Selenium vacancies: defect formation energy, outward shift of the neighbours and gap between filled and empty levels

Calculations with rev-vdW-DF2, run in VASP 6.6.1, supplied the defect formation energy, outward shift of the neighbours and gap between filled and empty levels of the 12 selenium vacancies collected in the table below.

| crystal | crystal structure | defect | defect formation energy (eV) | mean outward shift of neighbours (Å) | gap between filled and empty levels (eV) |
|---|---|---|---|---|---|
| TiSnSe2S2 | P3m1 | Se vacancy (next to 3 Ti), cell of 23 atoms | 2.137 | 0.24 | 0.0 |
| W2TeSe3 | P3m1 | Se vacancy (site 3 of 6), cell of 35 atoms | 3.347 | -0.07 | 0.1 |
| TiMoTe3Se | P3m1 | Se vacancy, cell of 23 atoms | 1.888 | 0.36 | 0.1 |
| WMoTe2Se2 | P3m1 | Se vacancy (next to 3 W), +2.25% biaxial strain in the (0001) plane, cell of 23 atoms | 3.542 | -0.11 | 0.4 |
| WMo3Te5Se3 | P3m1 | Se vacancy (site 3 of 3), cell of 35 atoms | 3.171 | 0.23 | 0.0 |
| GeBiSbSe4 | R3m | Se vacancy (next to 3 Ge and 3 Sb), cell of 27 atoms | 1.802 | -0.09 | 0.1 |
| PtSnSe2S2 | P2/m | Se vacancy, cell of 23 atoms | 1.887 | 0.07 | 0.1 |
| GeSe | Pnma | Se vacancy, cell of 31 atoms | 2.121 | -0.44 | 0.6 |
| W2Mo2Se7S | P3m1 | Se vacancy (site 1 of 7), cell of 35 atoms | 2.967 | -0.08 | 0.6 |
| WSeS | Pm | Se vacancy (site 4 of 4), cell of 23 atoms | 2.712 | -0.07 | 0.6 |
| InSe | P6_3/mmc | Se vacancy, cell of 31 atoms | 2.210 | -0.25 | 0.3 |
| W2Mo2Te5Se3 | P3m1 | Se vacancy (site 2 of 3), cell of 35 atoms | 3.671 | -0.03 | 0.2 |

The Se vacancy in GeSe has the smallest outward shift of the neighbours in the table (-0.44 Å), and the Se vacancy in TiMoTe3Se the largest (0.36 Å). Broadly speaking, a larger outward shift of the neighbours goes hand in hand with a smaller gap between filled and empty levels in this table. The Se vacancy in W2Mo2Se7S and the Se vacancy in InSe go against the tendency: the Se vacancy in W2Mo2Se7S has the larger outward shift of the neighbours of the two (-0.08 Å against -0.25 Å), while its gap between filled and empty levels is larger (0.6 eV against 0.3 eV). These are neutral defects, and their energies are measured against the pure elements with which atoms are exchanged.